All defect formation energy, outward shift of the neighbours and maximum shift of a host atom values in the following table come from PET-OMat-S calculations in UPET. The table covers 16 point defects in crystals that contain oxygen.

```
crystal     crystal structure                                             defect  defect formation energy (eV)  mean outward shift of neighbours (Å)  max. shift of a host atom (Å)
HfTiO4                  I-4m2                Hf-on-Ti antisite, cell of 30 atoms                        −1.561                                   0.1                          0.097
HfTi3O8                 P-4m2  Hf-on-Ti antisite (site 2 of 2), cell of 48 atoms                        −1.383                                   0.1                          0.102
La2LuY3O9                  Cm   Lu-on-Y antisite (site 3 of 3), cell of 30 atoms                        −0.226                                   0.0                          0.081
ZrHfSe2O2                Pmm2                Hf-on-Zr antisite, cell of 24 atoms                        −0.101                                   0.0                          0.030
ZrHf3O8                 P-4m2  Zr-on-Hf antisite (site 2 of 2), cell of 48 atoms                         0.270                                   0.0                          0.016
CuAgPO4                P2_1/c                       Ag vacancy, cell of 27 atoms                         0.676                                   0.0                          0.270
Na2Ti2Sb2O             I4/mmm                Na-on-Ti antisite, cell of 35 atoms                         1.121                                   0.1                          0.153
Na2Cu2TeO6               C2/m                       Cu vacancy, cell of 32 atoms                         1.534                                   0.2                          0.381
CaZnO2                   P3m1  Zn-on-Ca antisite (site 1 of 3), cell of 36 atoms                         2.582                                  −0.2                          0.245
TiNbO4                   Pmma                       Ti vacancy, cell of 23 atoms                         3.808                                   0.2                          0.462
MgO                 rock salt                       Mg vacancy, cell of 53 atoms                         7.835                                   0.1                          0.130
CaSO4                  P6_222                        S vacancy, cell of 35 atoms                         8.857                                  −0.3                          2.702
La2O3                    Ia-3         La vacancy (site 2 of 2), cell of 39 atoms                        12.493                                   0.4                          0.424
YSc3O6                     R3         Sc vacancy (site 3 of 3), cell of 39 atoms                        12.767                                   0.2                          0.357
ZrSiO4               I4_1/amd                       Si vacancy, cell of 35 atoms                        14.606                                   0.1                          0.115
Li2TaNbO6                  R3                       Ta vacancy, cell of 39 atoms                        17.288                                   0.3                          0.630
```

The highest defect formation energy in the table belongs to the Ta vacancy in Li2TaNbO6 (17.288 eV), the lowest to the Hf-on-Ti antisite in HfTiO4 (−1.561 eV). Crystals with a larger maximum shift of a host atom mostly have a higher defect formation energy as well.

There are exceptions, such as the Cu vacancy in Na2Cu2TeO6 and the Si vacancy in ZrSiO4: the Cu vacancy in Na2Cu2TeO6 has the larger maximum shift of a host atom (0.381 Å against 0.115 Å), yet its defect formation energy is lower (1.534 eV against 14.606 eV). If I take only the 4 crystals that contain hafnium, the mean defect formation energy is −0.694 eV. Without them it is 6.945 eV. For the defect energies, the defects are neutral and any atom added or removed is exchanged with its pure element.